For 6 crystals of space group I4/mmm that contain carbon, the table gives the minimum direct gap and elastic constant C33 obtained from PBEsol calculations in VASP.

\begin{tabular}{lrr}
\hline
crystal & minimum direct gap (eV) & C33 (GPa) \\
\hline
C & 4.516 & 1219.6 \\
CaC2 & 2.167 & 246.6 \\
Cu2CN2 & 1.270 & 234.4 \\
SrC2 & 2.263 & 193.9 \\
Li2P2C & 0.897 & 24.3 \\
Li2As2C & 0.656 & 16.1 \\
\hline
\end{tabular}

Crystals with a higher elastic constant C33 mostly have a larger minimum direct gap as well. An exception is CaC2 against SrC2: CaC2 has the higher elastic constant C33 of the two (246.6 GPa against 193.9 GPa), yet its minimum direct gap of 2.167 eV is smaller than that of SrC2 (2.263 eV). The minimum direct gap ranges from 0.656 eV for Li2As2C to 4.516 eV for C.